Below are 11 crystals of space group P3m1 that contain selenium. For each one, the table gives density and lattice parameter a. The values come from rev-vdW-DF2 calculations in VASP 6.6.1. A caveat: calculations of this kind cannot tell us if every crystal here can be made. Some are known only on paper.

| crystal | density (g/cm³) | a (Å) |
|---|---|---|
| Ti2W2TeSe7 | 7.27 | 3.412 |
| ZrSn2Se4S2 | 5.28 | 3.773 |
| TaSn3SeS7 | 5.15 | 3.623 |
| TiMoSnSe6 | 6.02 | 3.590 |
| Hg2SnTeSe2 | 8.50 | 4.214 |
| PtW2Te4Se2 | 9.23 | 3.553 |
| Pt2Se3S | 9.17 | 3.734 |
| ZrHfTi2Se8 | 5.96 | 3.643 |
| TiWSe2S2 | 6.40 | 3.345 |
| MoSn2Se3S3 | 5.45 | 3.619 |
| MoSnTe3Se | 6.89 | 3.609 |

Hg2SnTeSe2 has the largest lattice parameter a, at 4.214 Å. TiWSe2S2 has the smallest, at 3.345 Å. There is no clear link between lattice parameter a and density in these data. The mean lattice parameter a is 3.437 Å for the 3 crystals that contain tungsten, and 3.726 Å for the others. Compare TaSn3SeS7 and MoSnTe3Se. The lattice parameter a is almost equal (3.623 Å, 3.609 Å). The density is not (5.15 g/cm³, 6.89 g/cm³).